Results for crystals of four elements: band gaps

The table lists the band gaps of 9 crystals of four elements, which we calculate with HSE06@PBE in GPAW 26.7.0. We first relax all structures with r2SCAN and then run the calculations on them. The formula fixes the mean atomic mass, so this column is not a calculated result.

```
crystal            band gap (eV)  mean atomic mass (u)
AgHgSbS3 (Cc)               1.99                  87.7
NaZr2BiO6 (P4mm)            4.40                  51.0
Hf2SiGeO8 (I-4)             6.59                  48.8
HgGeH2O4 (Pmc2_1)           1.92                  42.4
SrAgSBr (P4/nmm)            1.90                  76.9
KSiAsO (R3m)                1.30                  39.5
Cs2HfI3Br3 (R3m)            3.58                 118.3
ZnCd4SeS4 (Cm)              1.83                  72.2
CsZnAs3O6 (R3)              4.22                  47.2
```

The band gap spans from 1.30 eV for KSiAsO to 6.59 eV for Hf2SiGeO8. The band gap does not follow the mean atomic mass in any clear way across these crystals.